**Crystals of three elements compared by volume per atom and formation energy**

For 7 crystals of three elements we computed the volume per atom and formation energy at the PBE level in VASP. The results are given in the following table. We list the mean atomic mass for reference. It is taken from the formula rather than computed.

| crystal | structure | mean atomic mass (u) | volume per atom (Å³) | formation energy (eV/atom) |
|---|---|---|---|---|
| PdPtW6 | P4/mmm | 176 | 15.84 | 0.10 |
| Nd3GaCo3 | Cmcm | 97 | 20.44 | −0.22 |
| NdGa8Fe4 | I4/mmm | 71 | 15.14 | −0.27 |
| Zr4Co13C4 | Cmmm | 56 | 11.92 | −0.20 |
| LaNiC2 | Amm2 | 55 | 14.01 | −0.32 |
| Ho4Al16Ni3 | P4/mmm | 55 | 17.56 | −0.48 |
| Si2GeC | Cm | 35 | 15.44 | 0.19 |

For this set of crystals, knowing the formation energy tells us little about the mean atomic mass.